# Calculated distance to the site's neighbours, substitution energy and change in volume per atom across point defects in crystals that contain tantalum

Calculations with PBE in VASP 6.6.1 supplied the distance to the site's neighbours, substitution energy and change in volume per atom shown here for 10 point defects in crystals that contain tantalum.

| crystal | crystal structure | defect | mean distance to neighbours (Å) | substitution energy (eV) | change in volume (%) |
|---|---|---|---|---|---|
| HfTaC2 | R-3m | Cl-doped, cell of 28 atoms | 2.53 | 2.265 | 3.437 |
| Ta4C3 | R3m | Cl-doped, cell of 28 atoms | 2.47 | 4.425 | 3.101 |
| TaWMoN3 | R3 | Bi-doped, +0.75% biaxial strain in the (0001) plane, cell of 24 atoms | 2.45 | 3.782 | 3.057 |
| K2TaNbO6 | Pmm2 | Zr-doped, cell of 40 atoms | 2.11 | 0.793 | 1.646 |
| LiTaO3 | R3c | Zn-doped, cell of 40 atoms | 2.21 | 3.359 | 1.039 |
| ScTa2AlO8 | Imm2 | F-doped, cell of 36 atoms | 2.18 | 0.843 | 0.550 |
| TaNbN2 | P-6m2 | Hf-doped, cell of 36 atoms | 2.26 | −0.364 | 0.469 |
| TaSiC2 | P3m1 | Nb-doped, +1.5% biaxial strain in the (0001) plane, cell of 32 atoms | 2.10 | 0.035 | −0.002 |
| TaNbRu2 | P4/mmm | W-doped, cell of 32 atoms | 2.67 | 1.208 | −0.287 |
| ScTaB4 | Pmmm | Ti-doped, cell of 24 atoms | 2.44 | −0.025 | −1.502 |

As a rule, though not always, the entries with a higher substitution energy also show a larger change in volume per atom. Bi-doped TaWMoN3 and Cl-doped HfTaC2 run against this tendency: Bi-doped TaWMoN3 has the higher substitution energy of the two (3.782 eV against 2.265 eV), yet its change in volume per atom is smaller (3.057 % against 3.437 %). Of the entries, 3 contain carbon. Their mean change in volume per atom is 2.179 %, against 0.710 % for the remainder. Among all entries, Cl-doped HfTaC2 shows the largest change in volume per atom (3.437 %) and Ti-doped ScTaB4 the smallest (−1.502 %).

Energies refer to neutral defects and to atoms exchanged with the pure elements.